This table collects calculated volume per atom, formation energy and density for 11 crystals that contain nickel. The calculations were carried out in SIESTA with LDA.

| crystal | structure | volume per atom (Å³) | formation energy (eV/atom) | density (g/cm³) |
|---|---|---|---|---|
| Ni2SiGe | Pmn2_1 | 12.217 | -0.4507 | 7.4 |
| Ni3Pb2S2 | R-3m | 16.732 | -0.4083 | 9.3 |
| NiS | rock salt | 12.277 | -0.4664 | 6.1 |
| Ni2Pd4Ge3 | Amm2 | 13.456 | -0.3893 | 10.4 |
| FeNi | Pmm2 | 10.403 | 0.0014 | 9.1 |
| LiNiP | Pnma | 11.829 | -0.7333 | 4.5 |
| Zr3Ti3Al2Ni | Amm2 | 17.321 | -0.2855 | 5.6 |
| ZrTi2NiSi4 | Pmm2 | 14.216 | -0.5411 | 5.2 |
| Ni3S4 | Fd-3m | 14.168 | -0.6369 | 5.1 |
| Ni3Pt | Cu3Au type | 11.294 | -0.0439 | 13.6 |
| CoNiGe2 | P2_1 | 12.034 | -0.2375 | 9.1 |

In most cases a higher formation energy goes with a higher density. FeNi and Ni2Pd4Ge3 are a case where the tendency fails, since FeNi has the higher formation energy (0.0014 eV/atom compared with -0.3893 eV/atom) but a density that is lower (9.1 g/cm³ compared with 10.4 g/cm³). The density is highest for Ni3Pt, at 13.6 g/cm³, and lowest for LiNiP, at 4.5 g/cm³.